A look at mean nearest-neighbour distance, density and lattice parameter c in crystals of space group C222

What follows are the calculated mean nearest-neighbour distance, density and lattice parameter c of 8 crystals of space group C222. The method was AM05, and the program was VASP 6.6.1. The calculations did not produce the mean atomic mass. It follows from the formula of each crystal.

| crystal | mean nearest-neighbour distance (Å) | density (g/cm³) | c (Å) | mean atomic mass (u) |
|---|---|---|---|---|
| Ge2CO6 | 1.552 | 3.5 | 5.543 | 28.14 |
| Ti2TaAl6 | 2.705 | 4.9 | 6.967 | 48.73 |
| Zn3Te2S | 2.461 | 5.3 | 5.850 | 80.57 |
| LaScTa2O8 | 2.012 | 6.3 | 5.564 | 56.15 |
| Ti2VGe6 | 2.616 | 7.1 | 6.688 | 64.72 |
| Ti2NbGe6 | 2.651 | 7.4 | 6.766 | 69.38 |
| Ti2TaGe6 | 2.647 | 8.4 | 6.758 | 79.16 |
| W2MoSi6 | 2.550 | 8.9 | 6.579 | 70.24 |

The lattice parameter c spans a range from 5.543 Å for Ge2CO6 to 6.967 Å for Ti2TaAl6. Here, the lattice parameter c follows the mean nearest-neighbour distance without a single exception. Both give the same order of crystals. Split the table in two. The 4 crystals that contain titanium average 6.795 Å in lattice parameter c, and the remaining ones average 5.884 Å. In Ti2VGe6 6.688 Å, Ti2NbGe6 6.766 Å, Ti2TaGe6 6.758 Å, a single element moves down its group. The lattice parameter c follows no steady trend along the way.